# Crystals of four elements: volume per atom and effective electron mass

For 15 crystals of four elements, the table gives volume per atom and effective electron mass. The values come from AM05 calculations run in SIESTA 5.4.2.

```
crystal     structure  volume per atom (Å³)  electron mass (mₑ)
Mg3ZnGe2O8       R-3m                 10.34                0.28
LaCuSeO        P4/nmm                 17.61                0.62
SrCaSn2O6      P4/mmm                 13.52                0.17
Mg3ZnSn2O8       R-3m                 11.62                0.23
Rb2KTa3O9        P3m1                 12.96                0.44
AlGaCu2O4       P-3m1                 10.52                0.51
CsSnBr2Cl        Pmmm                 36.91                0.94
Li2GaRhO4       P-3m1                 11.44                0.39
Al2GaInP4         R3m                 21.86                0.36
MgZnSiO4         Imma                  9.62                0.32
ZnCd3Te3Se       Amm2                 31.11                0.07
HfSi2GeO8        Cmm2                  9.47                0.40
KCaIBr2          Pmma                 38.50                0.36
AlGa2SbAs2         P1                 25.08                0.04
GaInCu2O4       P-3m1                 12.51                0.43
```

Sorting the table by effective electron mass leaves the volume per atom without any clear pattern. Effective electron mass ranges from 0.04 mₑ for AlGa2SbAs2 up to 0.94 mₑ for CsSnBr2Cl.